# The electron affinity and ionisation energy of films that contain antimony

Calculations with LDA in GPAW give the electron affinity and ionisation energy of 11 films that contain antimony, collected in the table. These calculations start from structures relaxed with PBEsol.

| crystal | crystal structure | film | electron affinity (eV) | ionisation energy (eV) |
|---|---|---|---|---|
| Na2Mg2SbAs(110) | Pmma | 4.5 Å | 2.96 | 3.9 |
| GaInSbN(11-20) | R3m | 7.8 Å | 4.46 | 4.6 |
| Al2GaSb3(010) | Imm2 | 19.6 Å | 4.12 | 4.7 |
| In3Sb2As(100) | I-4m2 | 6.8 Å | 4.70 | 4.8 |
| In2SbAs(010) | Cm | 6.7 Å | 4.61 | 4.8 |
| WSbP(010) | Cmc2_1 | 6.0 Å | 4.75 | 4.9 |
| Ga2SbAs(110) | – | 9 Å, As at the surface | 4.39 | 4.9 |
| Ga2In2Sb3As(11-20) | – | 9 Å, As at the surface | 3.95 | 5.0 |
| AlSb(110) | zinc blende | 8.7 Å | 4.39 | 5.1 |
| GaInSbP(11-20) | R3m | 8.5 Å | 4.17 | 5.1 |
| Ga3SbAsP(11-20) | P3m1 | 4.1 Å | 4.02 | 5.4 |

Knowing the electron affinity of a crystal in this table says little about its ionisation energy. For the 3 crystals that contain phosphorus, the ionisation energy averages 5.1 eV, compared with 4.7 eV for the rest.